### Current results on effective electron mass, effective hole mass and volume per atom for crystals that contain calcium

In this round I calculated effective electron mass, effective hole mass and volume per atom for 11 crystals that contain calcium using VASP 6.6.1 with PBEsol, and I list the values here.

| crystal | structure | electron mass (mₑ) | hole mass (mₑ) | volume per atom (Å³) |
|---|---|---|---|---|
| CaLa3As3S | P-6m2 | 0.591 | 0.32 | 32.26 |
| SrCaZr2O6 | I-42m | 0.907 | 0.95 | 13.35 |
| NaCa2LiSi2H2O8 | P1 | 0.472 | 2.03 | 11.18 |
| Ca4SbPO | Cmcm | 0.244 | 0.29 | 23.16 |
| Ca6AsPN2 | P4/mmm | 0.253 | 0.21 | 20.63 |
| CaZnHgTe3 | P3m1 | 0.058 | 0.28 | 34.62 |
| Ba3CaNb2O9 | P6_3/mmc | 1.037 | 2.57 | 15.38 |
| Ca2GeO4 | P2_1/c | 0.438 | 6.96 | 14.17 |
| Ca3MgSe4 | Pm-3m | 0.170 | 0.33 | 24.23 |
| KCaBi | P4/nmm | 0.158 | 2.02 | 39.73 |
| Ca2ZrTiO6 | Amm2 | 0.780 | 1.63 | 12.95 |

Broadly, a crystal with a larger effective electron mass has a smaller volume per atom in these results. The trend does not hold for Ba3CaNb2O9 and NaCa2LiSi2H2O8. Although the effective electron mass of Ba3CaNb2O9 is larger (1.037 mₑ compared with 0.472 mₑ), its volume per atom of 15.38 Å³ is larger than the 11.18 Å³ of NaCa2LiSi2H2O8. Another exception comes from CaLa3As3S and Ca6AsPN2. Although CaLa3As3S has the larger effective electron mass of the two (0.591 mₑ versus 0.253 mₑ), its volume per atom (32.26 Å³) is larger than that of Ca6AsPN2 (20.63 Å³).